Longitudinal speed of sound, Young's modulus and Poisson's ratio computed for crystals of space group Imma

For this table I ran MACE with MACE-MPA-0 on 15 crystals of space group Imma and took their longitudinal speed of sound, Young's modulus and Poisson's ratio from the output.

```
crystal	longitudinal speed of sound (km/s)	Young's modulus (GPa)	Poisson's ratio
ThBi	2.696	42.31	0.396
CrCu2O4	5.954	100.82	0.387
FePdB2	5.721	149.55	0.375
ScInFeS4	5.381	68.45	0.352
NbVMn	6.537	213.50	0.338
Zr2SiN4	7.247	188.34	0.328
AlInCdO4	5.996	148.94	0.325
Ca3GeS	4.362	34.47	0.321
ScFePd	4.606	105.03	0.320
NiIr	5.319	335.41	0.303
MgScGaO4	7.741	185.70	0.300
La2HfTiO7	6.565	220.93	0.294
ScAlO3	8.576	228.94	0.291
ZrSnSe4	2.932	35.92	0.264
TiAlCu	6.428	176.91	0.256
```

I see a general trend: a higher Young's modulus usually comes with a higher longitudinal speed of sound. Compare NiIr with MgScGaO4. The Young's modulus of NiIr is 335.41 GPa, that of MgScGaO4 185.70 GPa, but the longitudinal speed of sound of NiIr, 5.319 km/s, is lower than that of MgScGaO4, 7.741 km/s. The Young's modulus ranges from 34.47 GPa for Ca3GeS up to 335.41 GPa for NiIr.